The following table gives the calculated ionisation energy, electron affinity and band gap of 12 films with (110) faces. The calculations were carried out with PBEsol+D3(BJ) in GPAW. The structures used here had previously been relaxed with r2SCAN.

| crystal | crystal structure | film | ionisation energy (eV) | electron affinity (eV) | band gap (eV) |
|---|---|---|---|---|---|
| Ga2SeS(110) | Pmn2_1 | 10.4 Å | 5.6 | 4.16 | 1.42 |
| SrCaPCl(110) | P4/mmm | 15.2 Å | 3.4 | 2.73 | 0.62 |
| Li2SiO3(110) | Cmc2_1 | 14.0 Å | 5.7 | 1.34 | 4.37 |
| InSb(110) | zinc blende | 13.8 Å | 4.6 | 4.09 | 0.47 |
| GaSb(110) | zinc blende | 8.6 Å | 4.5 | 3.85 | 0.61 |
| HgS(110) | zinc blende | 10.4 Å | 5.6 | 5.04 | 0.53 |
| GaAs(110) | zinc blende | 8.0 Å | 4.9 | 3.90 | 1.03 |
| MgTe(110) | rock salt | 16.7 Å | 4.8 | 4.33 | 0.44 |
| CsKF2(110) | P4/mmm | 11.4 Å | 5.3 | 0.72 | 4.55 |
| CuBr(110) | zinc blende | 8.1 Å | 5.1 | 3.76 | 1.34 |
| Rb2SiF6(110) | Fm-3m | 11.9 Å | 8.0 | 1.34 | 6.66 |
| CdGeAs2(110) | I-42d | 8.4 Å | 5.0 | 4.34 | 0.63 |

The ionisation energy tends to be higher where the band gap is larger. Comparison of GaAs(110) with HgS(110) shows a departure from this pattern. The band gap of GaAs(110) is larger (1.03 eV compared with 0.53 eV), whereas its ionisation energy is lower (4.9 eV compared with 5.6 eV).

A similar exception is presented by SrCaPCl(110) relative to MgTe(110). The band gap of SrCaPCl(110) is larger (0.62 eV against 0.44 eV), while its ionisation energy is lower, with 3.4 eV compared with 4.8 eV. The largest band gap in the table is found for Rb2SiF6(110) (6.66 eV), and the smallest band gap for MgTe(110) (0.44 eV).